**Band gaps for a set of crystals that contain hydrogen**

Below are band gaps of 8 crystals that contain hydrogen, calculated with PBE using VASP. Only the mean atomic mass is not calculated. It is fixed by the formula.

```
crystal    structure  mean atomic mass (u)  band gap (eV)
CdH2            R-3m                 38.14            1.8
CoH4          P6/mmm                 12.59            0.0
Al5H            P4mm                 22.65            0.0
ZrGaH3        P6/mmm                 32.79            0.0
BeH2            Cmcm                  3.68            6.1
K3HF4           Immm                 24.29            3.9
Mg2H3         P6/mmm                 10.33            0.0
H4C6NClO2         P1                 11.25            3.2
```

Sorting the table by mean atomic mass leaves the band gap without any clear pattern.